We calculated the band gap and volume per atom of 11 crystals that contain oxygen with PBE in CP2K, and the results are listed below. Band gaps from PBE are typically smaller than measured band gaps.

```
crystal            band gap (eV)  volume per atom (Å³)
TiSiO4 (P2)                3.833                16.174
ZrAlIn2BO6 (R3m)           2.503                15.287
Zr2NbO6 (I4/mmm)           0.000                10.923
CoP2O6 (P4_2/mnm)          0.199                 8.493
Y2ScBiO6 (R3)              3.127                14.638
Li6MoO6 (R-3)              2.469                10.119
Ca2TaBiO6 (I4/m)           2.679                14.476
YAl2InO6 (R32)             2.174                10.351
Ca2TiSnO6 (I4/m)           2.772                12.374
TiSnO4 (P2_1/c)            1.704                10.761
MgTi2O5 (Cmcm)             2.793                11.738
```

On the whole, crystals with a larger volume per atom also have a larger band gap, though not every pair follows this. Not all crystals follow this pattern. The volume per atom is larger for ZrAlIn2BO6 (15.287 Å³) than for MgTi2O5 (11.738 Å³), whereas the band gap of ZrAlIn2BO6 (2.503 eV) is smaller than that of MgTi2O5 (2.793 eV). Zr2NbO6 and Li6MoO6 also go against the trend: Zr2NbO6 has the larger volume per atom (10.923 Å³ against 10.119 Å³), yet its band gap of 0.000 eV is smaller than the 2.469 eV of Li6MoO6.